SIESTA calculations with WC give the formation energy and volume per atom listed here for 9 crystals of space group I-4m2 that contain tellurium.

```
crystal      formation energy (eV/atom)  volume per atom (Å³)
Zn3TeS2                          -0.590                  22.4
Sc2GeTe2Se2                      -1.034                  25.7
Cd3TeS2                          -0.511                  27.8
Hg3TeS2                          -0.234                  28.6
GeSb2Te2Se2                      -0.046                  29.1
GaGeBiTe4                        -0.026                  30.1
GeBi2Te2Se2                      -0.093                  30.7
GeSb2Te4                          0.015                  31.1
GeBiSbTe4                        -0.014                  32.2
```

Of all crystals here, GeBiSbTe4 has the largest volume per atom and Zn3TeS2 the smallest. A higher formation energy is mostly found in crystals whose volume per atom is larger. The trend fails for Sc2GeTe2Se2 against Zn3TeS2. Volume per atom: 25.7 Å³ and 22.4 Å³. Formation energy: -1.034 eV/atom and -0.590 eV/atom. So Sc2GeTe2Se2 has the larger volume per atom, yet its formation energy is lower. Split by whether they contain sulfur, the crystals give mean volume per atom values of 26.3 Å³ (3 crystals) and 29.8 Å³ (the rest). Zn3TeS2 22.4 Å³, Cd3TeS2 27.8 Å³, Hg3TeS2 28.6 Å³: only one element changes, down the group, and the volume per atom grows with each step.